Calculated bulk modulus and volume per atom for crystals that contain scandium

We calculate the bulk modulus and volume per atom of 14 crystals that contain scandium with r2SCAN, running VASP, and collect the results in this table. The mean atomic mass does not come from the calculations. It follows directly from the formula.

\begin{tabular}{lrrrr}
\hline
crystal & structure & bulk modulus (GPa) & volume per atom (Å³) & mean atomic mass (u) \\
\hline
ScVO4 & Cmcm & 92.20 & 13.10 & 27 \\
Sc3InN4 & R-3m & 204.15 & 11.78 & 38 \\
YSc2AlN4 & P2/m & 201.73 & 11.62 & 33 \\
ScS & rock salt & 106.12 & 17.76 & 39 \\
ScIn3 & Cu3Au type & 64.49 & 22.74 & 97 \\
YScO3 & P6\_3/mmc & 164.11 & 13.58 & 36 \\
Sc4InN5 & I4/m & 205.79 & 11.72 & 36 \\
ScH2 & fluorite & 101.60 & 9.05 & 16 \\
YSc4N5 & I4/m & 199.37 & 12.14 & 34 \\
LaSc2AlN4 & P2/m & 170.57 & 12.78 & 39 \\
YScAlN3 & P3m1 & 205.33 & 11.42 & 34 \\
LaScAl4 & Pmma & 79.26 & 20.18 & 49 \\
ScSb & rock salt & 70.51 & 25.54 & 83 \\
Y2ScGaN4 & P2/m & 180.27 & 12.63 & 44 \\
\hline
\end{tabular}

At 205.79 GPa, the bulk modulus of Sc4InN5 is the highest in the table. ScIn3 sits at the other end with 64.49 GPa. As a rule, though not without exceptions, the bulk modulus is lower where the volume per atom is larger. Compare YSc4N5 with ScH2: YSc4N5 has a larger volume per atom (12.14 Å³ against 9.05 Å³), and still its bulk modulus is higher (199.37 GPa against 101.60 GPa). Averaged over the 7 crystals that contain nitrogen, the bulk modulus comes to 195.32 GPa. The other crystals give a mean of 96.90 GPa.